**Mean nearest-neighbour distance and work function of films that contain cobalt**

Below are the mean nearest-neighbour distance and work function of 9 films that contain cobalt. They were calculated with PBEsol. The program was GPAW 26.7.0.

| crystal | crystal structure | film | mean nearest-neighbour distance (Å) | work function (eV) |
|---|---|---|---|---|
| Ti2Al3Co(110) | P4mm | 4.1 Å | 2.51 | 4.11 |
| GaCoAgAu(110) | P4mm | 8.2 Å | 2.51 | 4.76 |
| CoPd(10-10) | NiAs type | 9.2 Å | 2.51 | 5.00 |
| Al3CoNi2(110) | P4/mmm | 4.0 Å | 2.46 | 4.78 |
| LiCoAs(001) | P4/nmm | 6.1 Å | 2.44 | 2.98 |
| Fe2CoRh(110) | P4/mmm | 6.1 Å | 2.44 | 4.92 |
| AlFeCo2(110) | Heusler | 4.0 Å | 2.36 | 4.80 |
| CoNi2Si6(001) | Immm | 17.0 Å | 2.30 | 4.85 |
| CoNiSi4(110) | I4_1/amd | 3.8 Å | 2.29 | 4.73 |

Among these crystals, the work function is largest for CoPd(10-10) (5.00 eV). It is smallest for LiCoAs(001) (2.98 eV). No clear link between the work function and the mean nearest-neighbour distance appears in this table.